## Worked example: maximum gap near the Fermi level, substitution energy, change in volume per atom and distance to the site's neighbours of point defects in crystals that contain tin

For this exercise we calculated the maximum gap near the Fermi level, substitution energy, change in volume per atom and distance to the site's neighbours of 7 point defects in crystals that contain tin with rVV10, using the unnamed code, and collected the results in the table.

| crystal | crystal structure | defect | max. gap near the Fermi level (eV) | substitution energy (eV) | change in volume (%) | mean distance to neighbours (Å) |
|---|---|---|---|---|---|---|
| SnS | Pnma | P-doped, +2.4% biaxial strain in the (100) plane, cell of 32 atoms | 0.861 | 1.947 | −0.9 | 2.718 |
| Ge4SnTe4S | R3m | Sb-doped, cell of 30 atoms | 0.499 | 0.773 | −0.1 | 2.804 |
| SnS2 | P6_3mc | Be-doped, cell of 24 atoms | 0.776 | 0.396 | 0.4 | 2.557 |
| Ge7SnSe8 | Cm | Cl-doped, cell of 32 atoms | 0.728 | −0.100 | −0.6 | 2.896 |
| ZrSnS4 | P-3m1 | Ti-doped, cell of 24 atoms | 0.521 | 1.040 | −1.8 | 2.492 |
| HfPtSn2S8 | P3m1 | Se-doped, cell of 36 atoms | 0.607 | 0.379 | 0.7 | 2.721 |
| Sn2SeS | Pmn2_1 | Br-doped, cell of 32 atoms | 0.564 | 0.140 | 0.7 | 3.080 |

In most cases, the crystal with the higher substitution energy has the smaller distance to the site's neighbours. P-doped SnS and Be-doped SnS2 go against this. The substitution energy is higher for P-doped SnS (1.947 eV) than for Be-doped SnS2 (0.396 eV), whereas the distance to the site's neighbours of P-doped SnS, 2.718 Å, is larger than that of Be-doped SnS2, 2.557 Å.

Each defect is neutral, and its energy is taken with the pure elements as the source and sink of atoms.